# Crystals of space group Pm: formation energy and density of states near the Fermi level

Each row is one of 14 crystals of space group Pm. The columns give formation energy and density of states near the Fermi level. Every value was calculated with PBEsol, using the unnamed plane-wave code.

| crystal | formation energy (eV/atom) | DOS within 0.2 eV of the Fermi level (states/eV per atom) |
|---|---|---|
| HfTiSiGe | −0.7506 | 0.3 |
| Zr2TiNiSi4 | −0.7026 | 0.5 |
| HfTi2MoSi4 | −0.7008 | 0.5 |
| CoNi3Si4 | −0.6118 | 0.3 |
| TaVS5 | −0.5644 | 0.5 |
| Ni3IrSi3Ge | −0.5632 | 0.3 |
| Pt3RuSiGe3 | −0.5477 | 0.2 |
| Co3PdSi3Ge | −0.5387 | 0.3 |
| Ni2PdRuSi2Ge2 | −0.4842 | 0.3 |
| TiVSiGe | −0.4153 | 0.7 |
| Ta3NiSi4 | −0.4073 | 0.4 |
| Ta3PtSi4 | −0.3853 | 0.5 |
| Ni2PtRuGe4 | −0.3803 | 0.3 |
| Co3W3Si2GeSn | −0.0395 | 0.6 |

There is no clear pattern between the density of states near the Fermi level and the formation energy in this data. A mean formation energy of −0.6423 eV/atom holds for the 4 crystals that contain titanium. The remaining ones average −0.4522 eV/atom. Co3W3Si2GeSn has the highest formation energy in the table: −0.0395 eV/atom. HfTiSiGe has the lowest: −0.7506 eV/atom.